## Crystals of two elements and their density, density of states near the Fermi level, formation energy and volume per atom

Calculations with LDA in VASP 6.6.1 provide the density, density of states near the Fermi level, formation energy and volume per atom of 13 crystals of two elements, which are given in the table below.

| crystal | density (g/cm³) | DOS within 0.2 eV of the Fermi level (states/eV per atom) | formation energy (eV/atom) | volume per atom (Å³) |
|---|---|---|---|---|
| DyY (WC type) | 7.2 | 5.871 | 0.001 | 28.822 |
| ThRu2 (cubic Laves) | 13.5 | 1.182 | -0.265 | 17.772 |
| PtRu3 (Pmm2) | 15.3 | 1.005 | 0.046 | 13.503 |
| ThIr2 (cubic Laves) | 18.7 | 0.930 | -0.818 | 18.266 |
| ThSi2 (I4_1/amd) | 8.1 | 0.714 | -0.658 | 19.790 |
| AlRu (R-3m) | 7.9 | 0.686 | -0.353 | 13.542 |
| CoSi (Pnma) | 6.5 | 0.582 | -0.664 | 11.085 |
| PtSb4 (Ccce) | 9.3 | 0.575 | -0.089 | 24.382 |
| ThN (rock salt) | 12.3 | 0.462 | -1.912 | 16.651 |
| Ni2W (Cmcm) | 14.3 | 0.436 | -0.129 | 11.697 |
| In2Cu (I4/mcm) | 8.8 | 0.350 | -0.018 | 18.462 |
| ZrSi (rock salt) | 5.3 | 0.244 | -0.756 | 18.736 |
| SiS2 (P6_3/mmc) | 3.0 | 0.170 | -0.283 | 17.074 |

The volume per atom ranges from 11.085 Å³ for CoSi to 28.822 Å³ for DyY. No clear connection between the volume per atom and the density can be seen among these crystals. The density of a crystal follows from two quantities: the mean atomic mass and the volume per atom. Their ratio, with u and Å³ as units, times 1.6605 gives the density in g/cm³. PtRu3 (volume per atom 13.503 Å³, density 15.3 g/cm³) and AlRu (volume per atom 13.542 Å³, density 7.9 g/cm³) agree closely in the first property and differ clearly in the second.